# Table of calculated band gap and effective electron mass: crystals that contain oxygen

The table reports band gap and effective electron mass for 9 crystals that contain oxygen. These values were not measured but calculated, with optB86b-vdW in VASP. The calculations were carried out on structures that had already been relaxed with PBE. The column of mean atomic masses is given by the formula of each crystal rather than by the calculations.

| crystal | mean atomic mass (u) | band gap (eV) | electron mass (mₑ) |
|---|---|---|---|
| ScPb2BiO6 (Imm2) | 76.43 | 1.5 | 0.646 |
| Zr3HfO8 (Pmmm) | 48.35 | 3.4 | 0.854 |
| BaMgTeO (R3m) | 76.31 | 1.1 | 0.231 |
| SnSiO4 (P2_1) | 35.13 | 2.6 | 0.575 |
| PbSbAsO6 (P312) | 55.54 | 2.0 | 0.368 |
| KNaTaNbO6 (Pmmm) | 43.19 | 1.8 | 0.408 |
| LaYAl2O6 (I-42m) | 37.78 | 3.7 | 0.682 |
| NaO (Immm) | 19.49 | 1.9 | 0.771 |
| CsO (Immm) | 74.45 | 1.6 | 0.587 |

The largest band gap in the table is found for LaYAl2O6 (3.7 eV), and the smallest band gap for BaMgTeO (1.1 eV). Crystals with a larger band gap tend to have a lower mean atomic mass. One deviation is seen for Zr3HfO8 compared with NaO: the band gap is larger for Zr3HfO8 (3.4 eV) than for NaO (1.9 eV), whereas the mean atomic mass of Zr3HfO8 (48.35 u) is higher than that of NaO (19.49 u). In the comparison of PbSbAsO6 with KNaTaNbO6, a similar deviation is observed. The larger band gap is found for PbSbAsO6, with 2.0 eV against 1.8 eV, while the mean atomic mass of PbSbAsO6, 55.54 u, is higher than the 43.19 u calculated for KNaTaNbO6.